## Calculated entropy at 298 K and Young's modulus of crystals that contain lutetium

The table below holds 10 crystals that contain lutetium. Its columns give the entropy at 298 K and Young's modulus. The values come from calculations with PET-OMAD-S in UPET.

```
crystal             entropy at 298 K (J/(K·mol of atoms))  Young's modulus (GPa)
LuOs2Si2 (I4/mmm)                                   31.64                 181.90
Lu2Si2O7 (C2/m)                                     18.89                 157.38
LuYNi2Sb2 (P-4m2)                                   35.83                 140.29
LuNi2Sn (Heusler)                                   40.99                 116.66
Lu3PbC (Pm-3m)                                      39.81                 146.68
Lu3TlC (Pm-3m)                                      39.82                 156.71
Na3LuY2S6 (C2/m)                                    32.27                  66.96
LuPd3 (Cu3Au type)                                  41.04                 187.76
LuMg3Sc2 (P-3m1)                                    35.40                  58.54
LuPd2Sn (Heusler)                                   46.62                  86.11
```

Of all crystals in the table, LuPd3 has the highest Young's modulus, at 187.76 GPa. The lowest Young's modulus belongs to LuMg3Sc2, at 58.54 GPa. There is no clear tendency linking the entropy at 298 K to the Young's modulus here. LuNi2Sn and LuPd3 are a useful pair. They share nearly the same entropy at 298 K (40.99 J/(K·mol of atoms) and 41.04 J/(K·mol of atoms)). Yet their Young's modulus is clearly different (116.66 GPa and 187.76 GPa).